**How films that contain tellurium compare in band gap and electron affinity**

For 13 films that contain tellurium, we calculated the band gap and electron affinity. The calculations used LAK and were carried out in VASP 6.6.1. Before these calculations, the structures had already been relaxed with PBEsol.

```
crystal            crystal structure                     film  band gap (eV)  electron affinity (eV)
Ge2Sb2Te5(100)                   P-1                   10.2 Å           0.20                     4.2
GeSnTe2(010)                      Cm                    4.3 Å           0.52                     3.7
Ge5Te2Se2S(11-20)                R3m                    8.0 Å           0.74                     3.9
GaTlTe2(101)                  I4/mcm                    7.9 Å           1.21                     3.7
Pb2TeSe(11-20)                  R-3m                    8.9 Å           1.29                     3.6
HgCdTe2(11-20)                   R3m                    6.9 Å           1.31                     3.8
Cd5Te2S3(110)                      –  10 Å, Te at the surface           1.37                     3.7
Zn5TeSeS3(100)                  Imm2                    3.9 Å           2.21                     3.0
CdPbTeSe(11-20)                 P3m1                    4.6 Å           2.22                     3.1
MgZn2CdTe4(010)                   Cm                    8.8 Å           2.45                     3.1
CaTe(110)                  rock salt                    4.5 Å           2.49                     2.5
CaMgTe2(11-20)                  P3m1                   11.8 Å           3.00                     2.5
MgTe(10-10)                 wurtzite                   15.8 Å           3.23                     2.9
```

There is a clear tendency here. The band gap is usually smaller when the electron affinity is larger. The tendency does not hold for HgCdTe2(11-20) and GeSnTe2(010). Of the two, HgCdTe2(11-20) has the larger electron affinity, at 3.8 eV compared with 3.7 eV. But its band gap of 1.31 eV is larger than the 0.52 eV of GeSnTe2(010). Split the table in two. The 3 crystals that contain germanium average 3.9 eV in electron affinity, and the remaining ones average 3.2 eV.